## Crystals of space group Cmcm that contain fluorine: volume per atom and maximum atomic spin moment

Using VASP 6.6.1, the volume per atom and maximum atomic spin moment were calculated at the PBE+U level for 7 crystals of space group Cmcm that contain fluorine, and the values are summarised in the following table.

| crystal | volume per atom (Å³) | max. spin moment of an atom (μB) |
|---|---|---|
| NaFeF3 | 12.4 | 3.78 |
| KTiMnF7 | 14.2 | 4.67 |
| VCdF5 | 15.2 | 1.90 |
| KNaCrF5 | 15.3 | 2.89 |
| ZrMnInF7 | 15.8 | 4.69 |
| KFeF4 | 16.0 | 4.41 |
| CsRbVF5 | 20.4 | 1.89 |

CsRbVF5 shows the largest volume per atom (20.4 Å³) and NaFeF3 the smallest (12.4 Å³). For the crystals in the table, the volume per atom and the maximum atomic spin moment appear to be unrelated.